### Films with (100) faces, with calculated mean nearest-neighbour distance, band gap, surface energy and ionisation energy

The table below lists the mean nearest-neighbour distance, band gap, surface energy and ionisation energy of 12 films with (100) faces, all calculated with PBEsol in GPAW.

| crystal | crystal structure | film | mean nearest-neighbour distance (Å) | band gap (eV) | surface energy (J/m²) | ionisation energy (eV) |
|---|---|---|---|---|---|---|
| BaCdPF(100) | P4/nmm | 6.4 Å | 2.54 | 0.73 | 0.748 | 3.742 |
| LiBeAs(100) | P4/nmm | 3.7 Å | 2.29 | 1.42 | 0.664 | 3.913 |
| Si3C(100) | Pmn2_1 | 10.0 Å | 1.86 | 0.45 | 1.262 | 4.865 |
| Ga3SbAs2(100) | Imm2 | 4.1 Å | 2.45 | 1.29 | 0.513 | 5.110 |
| GaInSeS(100) | Pmn2_1 | 3.9 Å | 2.47 | 1.10 | 0.230 | 5.605 |
| LiGaSeS(100) | Pmn2_1 | 3.9 Å | 2.35 | 2.38 | 0.273 | 6.021 |
| Sr2HfTiO6(100) | I4/m | 8.4 Å | 2.04 | 3.00 | 1.227 | 6.151 |
| GaInS3(100) | C2/m | 8.0 Å | 2.37 | 1.48 | 0.290 | 6.772 |
| ZnCl2(100) | Pna2_1 | 9.6 Å | 2.20 | 3.23 | 0.298 | 7.119 |
| HfTiO4(100) | Pmn2_1 | 7.8 Å | 1.85 | 3.94 | 0.538 | 7.411 |
| SiO2(100) | Pna2_1 | 5.1 Å | 1.63 | 5.68 | 0.701 | 8.397 |
| GeO2(100) | Pbcn | 8.6 Å | 1.85 | 1.76 | 1.669 | 8.408 |

Taken as a whole, the entries with a higher ionisation energy also show a larger band gap in most cases. One departure concerns GeO2(100) and ZnCl2(100). The ionisation energy is 8.408 eV for GeO2(100) and 7.119 eV for ZnCl2(100), while the band gap is 1.76 eV and 3.23 eV respectively, so the band gap of GeO2(100) is smaller despite the higher ionisation energy. With ionisation energies of 8.397 eV and 8.408 eV, SiO2(100) and GeO2(100) are nearly alike in this respect, but their band gaps, 5.68 eV and 1.76 eV, are clearly apart.